**Results for crystals of space group P2/m that contain tellurium: lattice parameter c, band gap and density**

For 7 crystals of space group P2/m that contain tellurium, the table shows lattice parameter c, band gap and density. These are results of r2SCAN calculations run in the unnamed code.

```
crystal,c (Å),band gap (eV),density (g/cm³)
FeRuTe4,6.3480,0.4,8.32
Li2YSbTe2Se2,7.3102,0.9,5.02
Li2YSbTe4,7.5628,1.1,5.27
BeSnPb2Te4,7.6932,0.0,7.21
ZnSnPb2Te4,7.7701,0.0,7.38
MgSnPb2Te4,7.8163,0.3,6.90
HgSnPb2Te4,7.8586,0.0,7.95
```

Broadly, as the lattice parameter c rises here, the band gap falls. Li2YSbTe4 goes against this. Its lattice parameter c is larger than that of FeRuTe4 (7.5628 Å against 6.3480 Å), yet its band gap is larger (1.1 eV against 0.4 eV). The 4 crystals that contain lead have a mean lattice parameter c of 7.7846 Å. The others average 7.0737 Å. HgSnPb2Te4 has the largest lattice parameter c in the table, at 7.8586 Å, and FeRuTe4 the smallest, at 6.3480 Å.